Below are 14 point defects in crystals that contain silicon with their distance to the site's neighbours and change in volume per atom, as calculated in UPET with PET-OMat-S.

```
crystal     crystal structure                      defect  mean distance to neighbours (Å)  change in volume (%)
Si3C2                      Cm                     4.17% B                            1.645                 -1.88
Si5GeN8                    Pm                     12.5% C                            1.823                  2.60
Si2C3                   I-4m2                     16.7% B                            2.015                  3.76
TiSiO4                  F-43m  Bi-doped, cell of 24 atoms                            2.140                 -5.66
CoSi2                fluorite                    6.25% Ge                            2.356                  1.13
Si11Ge                  P-4m2                    4.55% Al                            2.445                  1.36
HfSiO4               I4_1/amd   K-doped, cell of 48 atoms                            2.541                  4.39
Ta5Si3                 I4/mcm                       5% Nb                            2.576                  0.05
Si5Ge3                    R3m  Sb-doped, cell of 32 atoms                            2.595                  2.04
TiPtSi                   Pnma                    12.5% As                            2.641                  0.87
ZrTi2NbSi4                 Pm                    6.25% Ge                            2.662                  0.52
SiGe                       Cm  Bi-doped, cell of 32 atoms                            2.696                  2.36
WSi2                   I4/mmm  Ca-doped, cell of 27 atoms                            2.738                  3.15
TaSi2                  P6_422                    5.56% Ge                            2.886                  0.64
```

- In terms of distance to the site's neighbours, Si3C2 with 4.17% B sits at the low end with 1.645 Å and TaSi2 with 5.56% Ge at the high end with 2.886 Å.
- In this table the distance to the site's neighbours and the change in volume per atom do not seem to be related in any clear way.
- For K-doped HfSiO4 and Ta5Si3 with 5% Nb the distance to the site's neighbours is nearly the same (2.541 Å vs. 2.576 Å), but the change in volume per atom differs noticeably (4.39 % vs. 0.05 %).